# Volume per atom and shear modulus calculated for crystals that contain indium

We calculated the volume per atom and shear modulus of 9 crystals that contain indium with PET-OMat-S, using UPET, and collect the results in the table below.

```
crystal        structure  volume per atom (Å³)  shear modulus (GPa)
Sc5InN6             C2/m                  11.8               130.06
In2Cu2TeS3            C2                  23.8                22.87
Mn3In2Re3C2         Pmmm                  13.6                81.54
AlGaIn2P4           P3m1                  23.6                37.09
In4BSb5              R3m                  32.8                16.99
In8CoCuPd2        I4/mmm                  21.6                23.31
Al2Ga2InAs2P3         Cm                  22.9                39.87
Ga2In4As5N            C2                  24.9                29.49
AlGaIn2N4          P-42m                  13.5                80.95
```

In general, the shear modulus decreases as the volume per atom increases, so that a larger volume per atom mostly goes with a lower shear modulus. This trend is not without exceptions. AlGaIn2P4 has a larger volume per atom than In8CoCuPd2 (23.6 Å³ against 21.6 Å³), yet its shear modulus is higher (37.09 GPa against 23.31 GPa). Values of the volume per atom span the interval between 11.8 Å³, found for Sc5InN6, and 32.8 Å³, found for In4BSb5. Separating the 3 crystals that contain nitrogen from the rest gives mean values of the volume per atom of 16.7 Å³ and 23.1 Å³, respectively.

It should be kept in mind that such calculations do not establish whether every one of these crystals can be synthesised, and several exist only on paper.